# Ionisation energy and band gap in a set of films with (010) faces

Here we look at 13 films with (010) faces. Their ionisation energy and band gap were calculated with PBE, using CP2K 2026.2, and are given in the table. For the crystal structures we relied on a previous relaxation done with PBEsol.

```
crystal          crystal structure    film  ionisation energy (eV)  band gap (eV)
Li4BrCl3(010)                 C2/m   5.5 Å                     6.2          4.288
KLaC2O6(010)                  C2/m   5.0 Å                     6.3          3.997
BaCSNCl(010)                P2_1/m   6.9 Å                     5.4          3.779
LiYO2(010)                  P2_1/c  15.2 Å                     4.6          3.084
La2MgTiO6(010)              P2_1/c  11.1 Å                     5.7          2.990
SiGeO4(010)                     Pc  21.2 Å                     8.0          2.873
TiO2(010)                     Pbcn   8.2 Å                     7.1          2.626
BaSr4O5(010)                  Immm   5.2 Å                     3.3          2.188
AlBN2(010)                      Cm   6.7 Å                     4.8          2.087
Al2In3SbP4(010)                 Cm   4.1 Å                     5.7          1.738
GaBSO2(010)                   Ima2  13.5 Å                     6.2          1.169
Mg3ZnO4(010)                  C2/m   4.5 Å                     4.3          0.559
AlAuS3(010)                     Cc  16.9 Å                     6.1          0.431
```

Knowing the ionisation energy of a crystal in this table does not tell us much about its band gap.